**Computed lattice parameter b and density for crystals of space group Pnnm that contain boron**

The table below lists the lattice parameter b and density of 10 crystals of space group Pnnm that contain boron, calculated at the MACE-MPA-0 level with MACE 0.3.16.

```
crystal,b (Å),density (g/cm³)
RuB4,5.629,5.92
FeB4,5.289,4.67
MgGe2B2,7.496,4.28
CrB4,5.463,4.23
Mg3B2Se6,7.265,3.89
MgBe2B2O6,5.180,3.06
Mg3B2O6,5.433,2.99
MgB2C2,7.144,2.54
MgSi2B2,7.237,2.54
Mg3B2S6,6.801,2.36
```

Among the crystals in the table, MgGe2B2 has the largest lattice parameter b (7.496 Å), whereas MgBe2B2O6 has the smallest (5.180 Å). Within this table, the lattice parameter b and the density show no clear relation to each other. For the 7 crystals that contain magnesium, the mean lattice parameter b amounts to 6.651 Å, whereas the other crystals have a mean of 5.460 Å.